The table holds calculated Young's modulus and longitudinal speed of sound. It covers 10 crystals of space group Immm that contain germanium. The method is MACE-MPA-0, and the program is MACE.

<table>
<tr><th>crystal</th><th>Young's modulus (GPa)</th><th>longitudinal speed of sound (km/s)</th></tr>
<tr><td>GePb2Se2S</td><td>62</td><td>3.4</td></tr>
<tr><td>CoNi2Ge6</td><td>105</td><td>4.9</td></tr>
<tr><td>TiTaGe2</td><td>168</td><td>5.2</td></tr>
<tr><td>La3Ge2N3O4</td><td>202</td><td>6.1</td></tr>
<tr><td>Hf2GeSnO8</td><td>240</td><td>6.3</td></tr>
<tr><td>HfGeSn2O8</td><td>228</td><td>6.4</td></tr>
<tr><td>Ti2GeSnO8</td><td>252</td><td>7.8</td></tr>
<tr><td>HfSi2GeO8</td><td>352</td><td>8.2</td></tr>
<tr><td>Si2GeSnO8</td><td>347</td><td>8.8</td></tr>
<tr><td>TiSi2GeO8</td><td>395</td><td>9.9</td></tr>
</table>

Where the Young's modulus is higher, the longitudinal speed of sound is usually higher too. Hf2GeSnO8 and HfGeSn2O8 run against this tendency. The Young's modulus of Hf2GeSnO8 is higher, at 240 GPa against 228 GPa. Yet its longitudinal speed of sound is lower, at 6.3 km/s against 6.4 km/s.

For the 3 crystals that contain silicon, the Young's modulus averages 365 GPa. For all others it averages 180 GPa. The Young's modulus ranges from 62 GPa for GePb2Se2S to 395 GPa for TiSi2GeO8.